## Net spin moment per atom and density of crystals of three elements

The table below lists the net spin moment per atom and density of 11 crystals of three elements, all calculated with LDA in VASP.

| crystal | net moment per atom (μB) | density (g/cm³) |
|---|---|---|
| HfGa6Fe6 (Immm) | 0.71 | 9.38 |
| Cr2MoO9 (P4/mmm) | 0.05 | 3.96 |
| ZrGa6Fe6 (Immm) | 0.72 | 8.45 |
| TiVO4 (P2_1/c) | 0.16 | 4.62 |
| SmAlGe (I4_1md) | 1.92 | 6.50 |
| FeSiGe (I4/mmm) | 0.00 | 6.71 |
| LaEuGe4 (P6/mmm) | 1.15 | 7.33 |
| PrAlGe (I4_1md) | 0.75 | 6.35 |
| Fe2Co3Ag3 (P4mm) | 1.23 | 10.06 |
| ZnCr2Se4 (spinel) | 0.84 | 5.89 |
| FePd6Si (P4/mmm) | 0.00 | 11.00 |

In this table the density and the net spin moment per atom show no clear relation to each other.